### Crystals that contain tellurium: density and longitudinal speed of sound

The table below lists the density and longitudinal speed of sound of 13 crystals that contain tellurium. All values were calculated with PBE in the unnamed plane-wave code.

| crystal | structure | density (g/cm³) | longitudinal speed of sound (km/s) |
|---|---|---|---|
| Na4MgTe2Cl2 | I4/mmm | 3.1 | 3.70 |
| Zn3TeS2 | P3m1 | 4.6 | 4.50 |
| Ga2Te3 | Cc | 5.2 | 2.76 |
| Ge4Te2SeS | P2/m | 5.6 | 4.41 |
| Ge3PbTeSe3 | Cm | 5.8 | 2.86 |
| NaBiTe2 | R-3m | 6.0 | 2.81 |
| CdTe | P3_221 | 6.2 | 3.09 |
| ZnHg2Te3 | Imm2 | 6.9 | 2.88 |
| MnTe2 | Pa-3 | 6.9 | 3.40 |
| ZrTeO | P2_13 | 6.9 | 4.81 |
| MgPb2Te2Se | P-3m1 | 7.0 | 3.27 |
| GePb4Te2Se3 | Cm | 7.4 | 2.48 |
| CdPbTe2 | R-3m | 7.5 | 2.97 |

The values in the table gave no indication that the density depended on the longitudinal speed of sound in a systematic way. A mean density of 6.9 g/cm³ was found for the 4 crystals that contain lead, and one of 5.7 g/cm³ for the rest.